The table below lists the substitution energy and maximum gap near the Fermi level of 10 point defects in crystals that contain germanium, calculated with PBEsol in CP2K 2026.2.

\begin{tabular}{lrrrr}
\hline
crystal & crystal structure & defect & substitution energy (eV) & max. gap near the Fermi level (eV) \\
\hline
Si7Ge & P-4m2 & B-doped, −3\% biaxial strain in the (001) plane, cell of 32 atoms & 0.4 & 0.277 \\
Si5GeN8 & R-3m & O-doped, cell of 28 atoms & -0.4 & 2.055 \\
Si3GeO8 & Immm & Ga-doped, cell of 36 atoms & 4.3 & 3.450 \\
SiGeSn2O8 & C2 & Sb-doped, cell of 24 atoms & 1.4 & 1.427 \\
GeC3O8 & C2 & B-doped, cell of 24 atoms & -2.7 & 4.064 \\
GeSb2Te3Se & – & I-doped, sheet, cell of 28 atoms & -0.3 & 0.638 \\
GeSn3O8 & Cmmm & Ga-doped, cell of 24 atoms & 0.7 & 1.002 \\
HfGeO4 & I4\_1/a & Sb-doped, cell of 24 atoms & 3.3 & 2.030 \\
Si3Ge2 & Imm2 & B-doped, cell of 30 atoms & 0.6 & 0.201 \\
Si3Ge & R3 & As-doped, cell of 24 atoms & 0.5 & 0.279 \\
\hline
\end{tabular}

Of all the crystals listed, Ga-doped Si3GeO8 comes out with the highest substitution energy (4.3 eV), while B-doped GeC3O8 has the lowest (−2.7 eV). Sorting the crystals by substitution energy does not bring any clear order into the maximum gap near the Fermi level.